The following table covers 10 crystals that contain potassium and gives their density and effective hole mass as calculated with PBE in VASP 6.6.1.

```
crystal           density (g/cm³)  hole mass (mₑ)
KSbS2 (C2/c)                  3.0            1.17
K3BiS4 (Cmc2_1)               3.0            1.46
KInH2O2 (Amm2)                3.2            0.40
K6TaNbSe16 (C2)               3.9            1.41
KLiNb2O6 (R32)                4.4            2.05
KLuS2 (R-3m)                  4.6            0.51
Cs3KAg2Bi2 (Pm)               5.1            2.74
RbKPd3Te4 (Fdd2)              5.4            0.72
KScTaBiO6 (P4mm)              5.8            1.28
KLuSn2O6 (Amm2)               6.6            1.64
```

Crystals that contain sulfur, 3 in all, average 3.5 g/cm³ in density, against 4.9 g/cm³ for the remainder. We see no clear trend linking the effective hole mass to the density in these data.